Below are 7 films that contain niobium. For each one the table gives the density of states near the Fermi level and net spin moment per atom, as calculated with PBE in VASP 6.6.1.

| crystal | crystal structure | film | DOS within 0.2 eV of the Fermi level (states/eV per atom) | net moment per atom (μB) |
|---|---|---|---|---|
| Nb3Co8(100) | C2/m | 12.0 Å | 1.2 | 0.494 |
| Ti2Nb4C3(10-10) | – | 8 Å, Ti at the surface | 0.9 | 0.155 |
| NbCr3C4(100) | C2/m | 14.4 Å | 0.7 | 0.458 |
| TiNbN2(11-20) | P-6m2 | 7.3 Å | 0.5 | 0.056 |
| NbMnO4(100) | I-4m2 | 5.9 Å | 0.1 | 0.667 |
| Nb2CoW2Mo(010) | – | 9 Å, Co at the surface | 1.0 | 0.159 |
| NbMn(010) | – | 11 Å, Mn at the surface | 1.0 | 0.426 |

There is no obvious link between density of states near the Fermi level and net spin moment per atom among these crystals. Of all entries, Nb3Co8(100) has the highest density of states near the Fermi level at 1.2 states/eV per atom, and NbMnO4(100) has the lowest density of states near the Fermi level at 0.1 states/eV per atom.